## Crystals that contain zinc: maximum zone-centre phonon frequency without LO shift, formation energy and mean nearest-neighbour distance

Using SevenNet and SevenNet-0, the maximum zone-centre phonon frequency without LO shift, formation energy and mean nearest-neighbour distance were calculated for 8 crystals that contain zinc, as listed in the table below. Unlike the other columns, the mean atomic mass is not computed but simply read off from the formula.

```json
[
  {"crystal": "Zn4TeSe2S", "structure": "P3m1", "max. phonon at Γ, no LO shift (cm⁻¹)": 258.76, "mean atomic mass (u)": 72.4, "formation energy (eV/atom)": -0.65, "mean nearest-neighbour distance (Å)": 2.47},
  {"crystal": "ZnPtSi2", "structure": "P-3m1", "max. phonon at Γ, no LO shift (cm⁻¹)": 268.79, "mean atomic mass (u)": 79.2, "formation energy (eV/atom)": -0.28, "mean nearest-neighbour distance (Å)": 2.48},
  {"crystal": "Mn2ZnNi", "structure": "P4/mmm", "max. phonon at Γ, no LO shift (cm⁻¹)": 279.78, "mean atomic mass (u)": 58.5, "formation energy (eV/atom)": -0.05, "mean nearest-neighbour distance (Å)": 2.55},
  {"crystal": "ZnHgF4", "structure": "I4_1/amd", "max. phonon at Γ, no LO shift (cm⁻¹)": 397.93, "mean atomic mass (u)": 57.0, "formation energy (eV/atom)": -1.73, "mean nearest-neighbour distance (Å)": 2.26},
  {"crystal": "ZnBe2Cd2Te5", "structure": "R3m", "max. phonon at Γ, no LO shift (cm⁻¹)": 429.39, "mean atomic mass (u)": 94.6, "formation energy (eV/atom)": -0.39, "mean nearest-neighbour distance (Å)": 2.58},
  {"crystal": "ZnCd2CuO4", "structure": "Pm", "max. phonon at Γ, no LO shift (cm⁻¹)": 489.27, "mean atomic mass (u)": 52.2, "formation energy (eV/atom)": -0.95, "mean nearest-neighbour distance (Å)": 2.04},
  {"crystal": "Mg2Zn5CdO8", "structure": "R3m", "max. phonon at Γ, no LO shift (cm⁻¹)": 584.48, "mean atomic mass (u)": 38.5, "formation energy (eV/atom)": -1.69, "mean nearest-neighbour distance (Å)": 2.01},
  {"crystal": "Mg4Zn3O7", "structure": "R-3m", "max. phonon at Γ, no LO shift (cm⁻¹)": 588.61, "mean atomic mass (u)": 29.0, "formation energy (eV/atom)": -2.13, "mean nearest-neighbour distance (Å)": 2.14}
]
```

The highest maximum zone-centre phonon frequency without LO shift belongs to Mg4Zn3O7, and the lowest to Zn4TeSe2S. The mean atomic mass mostly falls as the maximum zone-centre phonon frequency without LO shift rises.

ZnBe2Cd2Te5 does not fit this tendency. Its maximum zone-centre phonon frequency without LO shift is higher than that of Zn4TeSe2S (429.39 cm⁻¹ against 258.76 cm⁻¹), yet its mean atomic mass is higher (94.6 u against 72.4 u). Splitting the table helps here: 3 crystals contain oxygen, with a mean maximum zone-centre phonon frequency without LO shift of 554.12 cm⁻¹, against 326.93 cm⁻¹ for the others.